Net spin moment per atom and Fermi velocity computed for crystals that contain manganese

The table lists net spin moment per atom and Fermi velocity for 10 crystals that contain manganese, calculated with MS2 in VASP 6.6.1. Before these calculations, each structure was relaxed with PBE.

| crystal | net moment per atom (μB) | mean Fermi velocity (×10⁵ m/s) |
|---|---|---|
| Mn2FeIr (Heusler) | 1.76 | 3.889 |
| MnGaNiSn (F-43m) | 1.00 | 5.445 |
| MnMoN2 (P-6m2) | 0.76 | 1.681 |
| MnAlNiSn (F-43m) | 0.96 | 4.151 |
| MnTe (NiAs type) | 2.18 | 4.968 |
| MnNiGeSn (F-43m) | 1.13 | 4.361 |
| MnS (NiAs type) | 2.35 | 3.362 |
| MnSe (NiAs type) | 2.37 | 3.415 |
| Mn2PbSb (P-6m2) | 1.71 | 6.082 |
| MnInNiSn (F-43m) | 1.02 | 5.313 |

Here the net spin moment per atom says little about the Fermi velocity. The largest net spin moment per atom belongs to MnSe, at 2.37 μB. The smallest net spin moment per atom belongs to MnMoN2, at 0.76 μB. With only one element changing down its group, the net spin moment per atom increases throughout: MnAlNiSn 0.96 μB, MnGaNiSn 1.00 μB, MnInNiSn 1.02 μB.